### Electron affinity, band gap and ionisation energy computed for films with (110) faces

For 9 films with (110) faces, the electron affinity, band gap and ionisation energy were calculated with LDA in Quantum ESPRESSO and are given in the table. Prior to these calculations, the structures had been relaxed with r2SCAN.

| crystal | crystal structure | film | electron affinity (eV) | band gap (eV) | ionisation energy (eV) |
|---|---|---|---|---|---|
| LaVO4(110) | I4_1/amd | 10.5 Å | 4.6 | 2.8 | 7.414 |
| MgTe2(110) | Pa-3 | 12.4 Å | 4.1 | 0.9 | 5.011 |
| SiO2(110) | C222_1 | 4.4 Å | 3.1 | 5.5 | 8.643 |
| SrCl2(110) | fluorite | 22.0 Å | 2.0 | 4.4 | 6.372 |
| Ba2S3(110) | I4_1md | 8.3 Å | 2.6 | 2.0 | 4.624 |
| SnO2(110) | rutile | 13.5 Å | 7.0 | 0.9 | 7.839 |
| BP(110) | zinc blende | 9.6 Å | 5.4 | 0.4 | 5.748 |
| SnC(110) | zinc blende | 8.9 Å, H-capped | 2.9 | 1.7 | 4.665 |
| In2SbAs(110) | I-42d | 6.7 Å | 4.7 | 0.3 | 4.949 |

The electron affinity mostly decreases as the band gap increases. An exception is LaVO4(110): its band gap is larger than that of SnC(110) (2.8 eV against 1.7 eV), yet its electron affinity is larger (4.6 eV against 2.9 eV).

In addition, SiO2(110) deviates from the tendency when compared with Ba2S3(110). Its band gap is larger (5.5 eV compared with 2.0 eV), whereas its electron affinity is larger than that of Ba2S3(110) (3.1 eV compared with 2.6 eV). The band gap ranges from 0.3 eV for In2SbAs(110) to 5.5 eV for SiO2(110).